**Crystals with the wurtzite structure: volume per atom, density and lattice parameter c**

For 10 crystals with the wurtzite structure, the volume per atom, density and lattice parameter c shown below come from calculations with PBEsol+D3(BJ), run in SIESTA.

\begin{tabular}{lrrr}
\hline
crystal & volume per atom (Å³) & density (g/cm³) & c (Å) \\
\hline
InN & 15.6 & 6.9 & 5.720 \\
GaN & 11.3 & 6.1 & 5.179 \\
GeC & 11.9 & 5.9 & 5.304 \\
ZnO & 11.6 & 5.8 & 5.150 \\
GaSb & 28.1 & 5.7 & 7.059 \\
CdS & 24.2 & 4.9 & 6.665 \\
CuCl & 18.2 & 4.5 & 6.207 \\
MgTe & 32.4 & 3.9 & 7.321 \\
AlN & 10.3 & 3.3 & 4.967 \\
BeO & 6.8 & 3.0 & 4.357 \\
\hline
\end{tabular}

Set side by side, the densities and lattice parameters c in the table do not follow each other in any obvious way. The density climbs steadily along AlN 3.3 g/cm³, GaN 6.1 g/cm³, InN 6.9 g/cm³, where one element is swapped for the next one down its group. Looking at density alone, InN leads with 6.9 g/cm³, and BeO trails with 3.0 g/cm³.